For 7 crystals of three elements, the table shows formation energy and density of states near the Fermi level. These are results of PBE calculations run in GPAW 26.7.0.

```
crystal,structure,formation energy (eV/atom),DOS within 0.2 eV of the Fermi level (states/eV per atom)
Ga2Ni3Ag3,Pmmm,-0.033,0.44
Mg2Ni2Sn,P4/mbm,-0.191,0.61
NiAuSn2,P-6m2,-0.223,0.42
TiAu4S4,I-42m,-0.257,0.05
InCd2O,Cmcm,-0.363,0.29
LaPd2Ge3,P6/mmm,-0.586,0.42
HfVGe,I4/mmm,-0.606,0.52
```

Knowing the density of states near the Fermi level of a crystal in this table says little about its formation energy.